Here are the minimum direct gap, electron affinity and ionisation energy I got for 7 films with (100) faces. All values were calculated in VASP with rSCAN. The geometries came from an earlier relaxation with r2SCAN.

| crystal | crystal structure | film | minimum direct gap (eV) | electron affinity (eV) | ionisation energy (eV) |
|---|---|---|---|---|---|
| HfO2(100) | Pca2_1 | 7.8 Å | 4.6 | 2.929 | 7.52 |
| BSbO4(100) | I-4 | 7.2 Å | 3.5 | 3.608 | 6.90 |
| GaB2N3(100) | Imm2 | 8.2 Å | 2.8 | 3.538 | 6.07 |
| GeO2(100) | rutile | 11.1 Å | 2.8 | 6.101 | 8.86 |
| ZrSO(100) | P4/nmm | 5.4 Å | 2.0 | 4.016 | 5.97 |
| AlIn2Sb3(100) | I-4m2 | 4.5 Å | 1.3 | 3.803 | 5.12 |
| Sc2GeTe4(100) | I-4m2 | 8.7 Å | 0.7 | 4.199 | 4.91 |

There was a general tendency for a larger minimum direct gap to go with a higher ionisation energy. This did not hold for BSbO4(100) compared with GeO2(100). With a larger minimum direct gap of 3.5 eV against 2.8 eV, BSbO4(100) still had a lower ionisation energy, 6.90 eV against 8.86 eV.